Calculated volume per atom and formation energy of crystals of space group C2/m

The table lists the volume per atom and formation energy of 15 crystals of space group C2/m, calculated with PET-MAD-S 1.6 in UPET 0.3.1.

```
crystal     volume per atom (Å³)  formation energy (eV/atom)
AlIn2Sb2P                   25.9                        0.00
CuInS2                      17.7                       -0.49
LiNbSe3                     22.7                       -0.95
Al5Ag                       16.1                        0.00
KAu3S2                      26.7                       -0.41
ScTi4TaGa8                  16.3                       -0.47
NaAu3S2                     23.5                       -0.32
RbAu3S2                     28.5                       -0.41
HfNbGa6                     16.2                       -0.38
GaAuS2                      18.2                       -0.28
NaAg4Cl5                    21.6                       -0.94
Na5Br2Cl3                   23.7                       -2.02
Sr2LaTaAs4                  26.3                       -1.18
YSc4InN6                    12.1                       -1.78
ZrTaN2                      11.3                       -1.62
```

Compared across the table, formation energy and volume per atom follow no evident pattern.